Calculated maximum zone-centre phonon frequency without LO shift and density of crystals that contain nickel

Calculations with PBE in Quantum ESPRESSO provide the maximum zone-centre phonon frequency without LO shift and density of the 7 crystals that contain nickel gathered in the table below.

| crystal | structure | max. phonon at Γ, no LO shift (cm⁻¹) | density (g/cm³) |
|---|---|---|---|
| NiPd | CsCl type | 210.81 | 10.305 |
| NiCu2 | fluorite | 255.48 | 7.492 |
| KNiF3 | cubic perovskite | 371.30 | 3.813 |
| ZrNiGe | half-Heusler | 242.99 | 7.228 |
| HfNiPb | half-Heusler | 204.08 | 12.266 |
| Hf2NiPtGe2 | P-4m2 | 234.09 | 11.407 |
| GaNi | CsCl type | 198.37 | 8.571 |

Among these crystals the density is highest for HfNiPb, at 12.266 g/cm³, and lowest for KNiF3, at 3.813 g/cm³. The maximum zone-centre phonon frequency without LO shift broadly moves against the density, so that crystals whose density is higher tend to have a maximum zone-centre phonon frequency without LO shift that is lower. A departure from this tendency is seen for Hf2NiPtGe2 and GaNi. Of the two, Hf2NiPtGe2 has the higher density, 11.407 g/cm³ compared with 8.571 g/cm³, whereas its maximum zone-centre phonon frequency without LO shift, 234.09 cm⁻¹, is higher than the 198.37 cm⁻¹ of GaNi.